Crystals of space group P4/mmm: density, mean nearest-neighbour distance and formation energy

This table holds calculated density, mean nearest-neighbour distance and formation energy of 17 crystals of space group P4/mmm. Method: PBE+D3(BJ), program: CP2K. The atomic mass column is taken from the chemical formula alone.

```
crystal    density (g/cm³)  mean atomic mass (u)  mean nearest-neighbour distance (Å)  formation energy (eV/atom)
AlAuO2               8.451                  64.0                               2.0142                     -1.0719
SrGe2PbO6            7.622                  53.6                               2.0942                     -1.7891
CuCl2                2.982                  44.8                               2.2576                     -0.3285
Ag2ClF               6.200                  67.5                               2.5576                     -0.6794
NaBiS2               5.401                  74.0                               2.7614                     -0.8085
Ca2TeSe              4.187                  71.7                               2.9721                     -1.9130
NaLuBiI              7.360                 133.5                               3.0760                     -1.0044
RbSnIBr2             3.915                  98.2                               3.1743                     -1.3080
KLiBr2               3.299                  51.5                               3.2094                     -1.7068
NaLaBiI              5.936                 124.4                               3.2477                     -1.1917
RbTlSn2I6            4.536                 128.9                               3.3308                     -0.9661
CsRbSn2I6            4.181                 121.7                               3.3664                     -1.2129
RbNaSn2I6            3.737                 110.7                               3.3742                     -1.0293
CsNa3                1.661                  50.5                               3.6954                      0.0569
CsKNa2               1.567                  54.5                               4.1453                      0.0374
CsK2Na               1.412                  58.5                               4.3146                      0.0285
CsK3                 1.317                  62.6                               4.5824                      0.0101
```

Mean nearest-neighbour distance ranges from 2.0142 Å for AlAuO2 to 4.5824 Å for CsK3. The mean nearest-neighbour distance and the density tend to move in opposite directions: a larger mean nearest-neighbour distance mostly comes with a lower density. Compare NaLaBiI and CuCl2: the mean nearest-neighbour distance is larger for NaLaBiI (3.2477 Å, against 2.2576 Å), but the density is higher (5.936 g/cm³, against 2.982 g/cm³).